**Crystals of space group P3m1 compared by effective hole mass and minimum direct gap**

The table below lists the effective hole mass and minimum direct gap of 7 crystals of space group P3m1. I calculated all values with LDA in Quantum ESPRESSO. The atomic positions and cells had been relaxed with PBEsol before I ran these calculations.

```
crystal,hole mass (mₑ),minimum direct gap (eV)
HfSiC2,0.92,1.30
Zr2HfPb3O9,0.86,2.98
Zn6BeHgS8,0.71,1.09
CaZn2Cd3S6,0.53,1.23
MgZn6HgS8,0.49,0.96
ZnCd2SeS2,0.24,0.46
ZnCdSe2,0.16,0.48
```

The minimum direct gap and the effective hole mass largely move in step: the larger the one, the larger the other, as a rule. The tendency does not hold for Zr2HfPb3O9 compared with HfSiC2. Although the minimum direct gap of Zr2HfPb3O9 is larger (2.98 eV against 1.30 eV), its effective hole mass, 0.86 mₑ, is smaller than the 0.92 mₑ of HfSiC2.

If I separate the 3 crystals that contain cadmium from the others, their mean effective hole mass comes to 0.31 mₑ, compared with 0.74 mₑ. If I sort the table by effective hole mass, HfSiC2 comes out on top at 0.92 mₑ and ZnCdSe2 at the bottom at 0.16 mₑ.